Films with (010) faces that contain manganese, calculated density of states near the Fermi level and work function

Listed here are 8 films with (010) faces that contain manganese with their density of states near the Fermi level and work function. I obtained every value from PBEsol calculations run in Quantum ESPRESSO.

```
crystal         crystal structure                     film  DOS within 0.2 eV of the Fermi level (states/eV per atom)  work function (eV)
MnW(010)                     Cmmm                    8.6 Å                                                      1.000                4.89
Mn2AsP(010)                Pmc2_1                   11.8 Å                                                      0.598                3.78
Nb5Mn3Fe2(010)                  –  11 Å, Fe at the surface                                                      1.009                4.33
Nb5Mn3Cr2(010)                  –  11 Å, Cr at the surface                                                      1.083                4.67
Ti2Nb5Mn3(010)                  –  11 Å, Ti at the surface                                                      1.083                4.75
Mn3AuPd2(010)                Cmmm                    6.0 Å                                                      0.594                4.54
MnFeCo2(010)                    –   8 Å, Mn at the surface                                                      0.955                4.94
NbMn(010)                       –  11 Å, Mn at the surface                                                      1.072                4.54
```

I see no clear relation between work function and density of states near the Fermi level in this table. I find the largest value of work function for MnFeCo2(010), 4.94 eV, and the smallest for Mn2AsP(010), 3.78 eV.